We report the defect formation energy, maximum shift of a host atom and outward shift of the neighbours of 12 point defects in crystals that contain silicon, calculated at the LDA level with VASP.

```
crystal	crystal structure	defect	defect formation energy (eV)	max. shift of a host atom (Å)	mean outward shift of neighbours (Å)
Sr4SiIBr3	P-43m	Sr vacancy, cell of 35 atoms	1.65	2.472	0.9
HfTi2WSi8	Pm	Ti vacancy (site 1 of 2), cell of 23 atoms	2.28	0.161	-0.1
Si2GeSn	Pmm2	Si vacancy (next to 2 Si and 2 Sn), +2% biaxial strain in the (001) plane, cell of 31 atoms	2.26	0.486	-0.3
Si5GeN8	Pm	Ge-on-Si antisite (site 2 of 5), cell of 28 atoms	2.54	0.085	0.1
SiGe	R3m	Ge vacancy (next to 1 Ge and 3 Si), +2.4% biaxial strain in the (0001) plane, cell of 31 atoms	3.64	0.233	-0.1
Si14GeSn	P-42m	Si vacancy (site 2 of 5), cell of 31 atoms	2.92	0.509	-0.3
CoNiSi4	R-3m	Co-on-Si antisite (10-fold site), cell of 24 atoms	1.29	0.050	0.0
RuSi	P2_13	Si vacancy, cell of 31 atoms	1.82	0.105	0.0
Si5Sn	P-1	Si vacancy (site 1 of 5), cell of 23 atoms	2.82	0.901	0.2
Ta5Si3	I4/mcm	Ta-on-Si antisite (10-fold site), cell of 32 atoms	4.55	0.056	0.0
PdPtSi2	Pmn2_1	Si-on-Pt antisite, +1.6% biaxial strain in the (001) plane, cell of 32 atoms	3.07	0.162	0.0
SiGeN2O	Cc	Ge-on-Si antisite, cell of 30 atoms	2.89	0.181	0.1
```

The largest maximum shift of a host atom in the table belongs to the Sr vacancy in Sr4SiIBr3 (2.472 Å), and the smallest to the Co-on-Si antisite in CoNiSi4 (0.050 Å). For the crystals listed, knowledge of the outward shift of the neighbours gives little indication of the maximum shift of a host atom. Energies are quoted for neutral defects, with the pure elements serving as the reference for exchanged atoms.